Computed mean nearest-neighbour distance and surface energy of films with (10-11) faces

This table holds calculated mean nearest-neighbour distance and surface energy for 11 films with (10-11) faces. The calculations used PET-OMAD-S and were run in UPET 0.3.1.

```
crystal         crystal structure    film  mean nearest-neighbour distance (Å)  surface energy (J/m²)
Li3Al2(10-11)                R-3m  11.1 Å                               2.7126                    0.9
CdIr4(10-11)                 R-3m   4.7 Å                               2.5567                    2.3
Li2ZrN2(10-11)              P-3m1  10.0 Å                               1.9812                    2.3
Y2C(10-11)                   R-3m   9.1 Å                               2.3804                    0.9
LaAu2(10-11)               P6/mmm   5.4 Å                               2.8598                    0.8
HfCu2P2(10-11)              P-3m1   8.6 Å                               2.3198                    1.7
Mg3P2(10-11)                P-3m1  12.5 Å                               2.5109                    1.0
InAuSn(10-11)                R-3m   8.0 Å                               2.7366                    0.7
AlCoO3(10-11)                 R-3   7.9 Å                               1.8075                    2.6
Mo2O3(10-11)                 R-3c   9.7 Å                               1.9880                    2.1
Ga2Se3(10-11)                R-3c   8.0 Å                               2.4622                   -0.1
```

Crystals with a larger mean nearest-neighbour distance mostly have a lower surface energy. An exception to this is Li3Al2(10-11). Its mean nearest-neighbour distance (2.7126 Å) is larger than that of Ga2Se3(10-11) (2.4622 Å), yet its surface energy (0.9 J/m²) is higher than the -0.1 J/m² of Ga2Se3(10-11). The largest mean nearest-neighbour distance in the table belongs to LaAu2(10-11) (2.8598 Å), the smallest to AlCoO3(10-11) (1.8075 Å).